This table brings together 14 crystals that contain arsenic and their volume per atom and density. The numbers come from PBE calculations run in VASP. The mean atomic mass is fixed by the formula, so it is not a calculated result like the rest.

```
crystal	structure	mean atomic mass (u)	volume per atom (Å³)	density (g/cm³)
BiAs	CsCl type	142	25.2	9.34
BiAs	zinc blende	142	37.7	6.25
Sn2As2Te	P-4m2	103	30.6	5.58
AgAs2	P6/mmm	86	19.5	7.32
ScAlTlAs3	P-6m2	84	23.4	5.92
Ga4As3P	I-42m	67	23.0	4.83
SiAs3	Fm-3m	63	18.1	5.81
AlAs3	P6_3/mmc	63	19.2	5.44
Ge3AsN	Pm-3m	61	17.6	5.77
KAlAs3	P6_3/mmc	58	24.1	4.02
Ga4AsP3	Pm	56	21.6	4.30
BAs2	Pmmm	54	15.8	5.63
GaB3As4	P3m1	50	16.1	5.18
Ca3As	Cu3Au type	49	28.7	2.83
```

Of all the crystals in the table, BiAs (CsCl type) has the highest density at 9.34 g/cm³, while Ca3As has the lowest density at 2.83 g/cm³. On the whole, crystals with a higher mean atomic mass also have a higher density, though not every pair follows this. Not every crystal fits, though. Ga4As3P has a higher mean atomic mass than BAs2 (67 u against 54 u), yet a lower density (4.83 g/cm³ against 5.63 g/cm³). The heavier atoms of Ga4As3P would suggest a higher density, yet it is less dense than BAs2. The explanation lies in the volume per atom: 23.0 Å³ for Ga4As3P and 15.8 Å³ for BAs2. As density is mean atomic mass over volume per atom, the larger volume decides the outcome.